Calculated density of states near the Fermi level, mean nearest-neighbour distance, Fermi velocity and density of crystals that contain zinc

This table gives calculated values of the density of states near the Fermi level, mean nearest-neighbour distance, Fermi velocity and density for 7 crystals that contain zinc. The calculations were carried out with rVV10 in the unnamed code.

| crystal | DOS within 0.2 eV of the Fermi level (states/eV per atom) | mean nearest-neighbour distance (Å) | mean Fermi velocity (×10⁵ m/s) | density (g/cm³) |
|---|---|---|---|---|
| ZnSiP2 (P3m1) | 0.2 | 2.2768 | 3.4 | 3.259 |
| ZnS (rock salt) | 0.3 | 2.5731 | 3.4 | 4.749 |
| ZnCuO2 (P4mm) | 0.2 | 1.9849 | 5.1 | 5.360 |
| ZnCoSe2 (P-4m2) | 0.6 | 2.4990 | 2.5 | 5.404 |
| ZnFeO2 (P4mm) | 0.6 | 1.9902 | 3.3 | 5.768 |
| ThZn2 (P6/mmm) | 1.1 | 2.8340 | 3.3 | 9.122 |
| ZnAu (CsCl type) | 0.2 | 2.7817 | 14.8 | 13.146 |

In this set, ZnAu stands at the top in Fermi velocity, with 14.8 ×10⁵ m/s, and ZnCoSe2 at the bottom, with 2.5 ×10⁵ m/s. As a rule, though not without exceptions, the crystals whose Fermi velocity is higher are those whose density of states near the Fermi level is lower. Not every pair follows this rule. With 3.3 ×10⁵ m/s against 2.5 ×10⁵ m/s, ThZn2 has a higher Fermi velocity than ZnCoSe2, but its density of states near the Fermi level is higher: 1.1 states/eV per atom compared with 0.6 states/eV per atom.